A table of crystals of three elements with their elastic constant C12 and shear modulus

The table below listed the elastic constant C12 and shear modulus of 12 crystals of three elements, all calculated with PBEsol in CP2K.

| crystal | C12 (GPa) | shear modulus (GPa) |
|---|---|---|
| B2PN (R3m) | 91.6 | 190.4 |
| BaGeO3 (cubic perovskite) | 93.0 | 112.8 |
| HfRh3B (Pm-3m) | 142.1 | 112.5 |
| CdNi3C (Pm-3m) | 139.1 | 72.8 |
| Si4Ge3C (P-43m) | 64.6 | 61.3 |
| Zn2PbN2 (P-3m1) | 79.4 | 50.7 |
| LiSbSe2 (I4_1/amd) | 24.5 | 31.1 |
| Ca4Te3Se (Pm-3m) | 15.3 | 29.1 |
| In3SbAs2 (P3m1) | 34.2 | 22.5 |
| YAgS2 (R-3m) | 62.4 | 22.5 |
| CrAgS2 (P-3m1) | 69.3 | 17.0 |
| K3IBr2 (P-6m2) | 10.7 | 6.7 |

When the crystals were compared by shear modulus and by elastic constant C12, a higher shear modulus was mostly matched by a higher elastic constant C12. This did not hold for LiSbSe2 and CrAgS2. Although the shear modulus was higher for LiSbSe2 (31.1 GPa) than for CrAgS2 (17.0 GPa), the elastic constant C12 of LiSbSe2 (24.5 GPa) was lower than that of CrAgS2 (69.3 GPa).